Fermi velocities across a set of crystals of four elements

For 12 crystals of four elements I calculated the Fermi velocities with LDA, using SIESTA. The results are in the table. Before these runs, the structures had already been relaxed with r2SCAN. The mean atomic mass was not a result of the calculations but followed from the formula.

```
crystal   structure  mean atomic mass (u)  mean Fermi velocity (×10⁵ m/s)
IrPbAsP        P3m1                126.33                            6.68
NiIrSiGe       Pmm2                 87.91                            5.54
MnCoRhGe      F-43m                 72.35                            4.85
TaNbCN         P3m1                 74.97                            4.55
TaWSiC          R3m                101.22                            4.17
CuRuWMo        Pmm2                111.10                            3.95
NbWSiC          R3m                 79.21                            3.85
TiWSiC          R3m                 67.95                            3.78
HfWSiC          R3m                100.61                            3.64
YNbCoAu        Amm2                109.43                            3.43
NbWCN          P3m1                 75.69                            3.34
MnCoPtGe      F-43m                 95.40                            2.56
```

Of all the crystals in the table, IrPbAsP came out with the highest Fermi velocity, 6.68 ×10⁵ m/s, while MnCoPtGe came out with the lowest Fermi velocity, 2.56 ×10⁵ m/s. The Fermi velocity did not follow the mean atomic mass in any clear way here.

Whether all of these crystals can be made was not something the calculations could show, and a few exist only on paper.